**Density of states near the Fermi level and net spin moment per atom of crystals that contain vanadium**

I calculated the density of states near the Fermi level and net spin moment per atom of 17 crystals that contain vanadium with r2SCAN, using VASP 6.6.1, and collected the results in the table below. Before these calculations, the crystal structures were relaxed with PBEsol.

```
crystal            DOS within 0.2 eV of the Fermi level (states/eV per atom)  net moment per atom (μB)
Nb4VN5 (I4/m)                                                           0.45                     0.141
NbVS4 (P2/m)                                                            0.39                     0.272
VAlO3 (R-3)                                                             0.18                     0.400
VSeO (Cmmm)                                                             0.31                     0.348
HfVO4 (R-3m)                                                            0.45                     0.167
Zr2VN3 (Immm)                                                           0.34                     0.331
HfVSiC (R3m)                                                            0.50                     0.193
VMn2FeO6 (P4/mmm)                                                       0.22                     1.332
V2In3As3 (R32)                                                          0.40                     0.559
VSi3 (Pm-3n)                                                            0.44                     0.348
HfVO4 (P4/mmm)                                                          0.12                     0.167
VS2 (Pnnm)                                                              0.24                     0.339
HfVCu2O4 (P4/mmm)                                                       0.25                     0.319
NbVSe5 (Cm)                                                             0.29                     0.125
V2TeO2 (I4_1md)                                                         0.75                     0.644
VCrO4 (Cmmm)                                                            0.31                     0.500
VCo4Ru5 (P4/mmm)                                                        1.10                     1.195
```

I find the largest net spin moment per atom for VMn2FeO6 (1.332 μB) and the smallest net spin moment per atom for NbVSe5 (0.125 μB). Knowing the density of states near the Fermi level of a crystal in this table tells little about its net spin moment per atom. Averaged over the 3 crystals that contain niobium, the net spin moment per atom is 0.179 μB. For the rest it is 0.489 μB.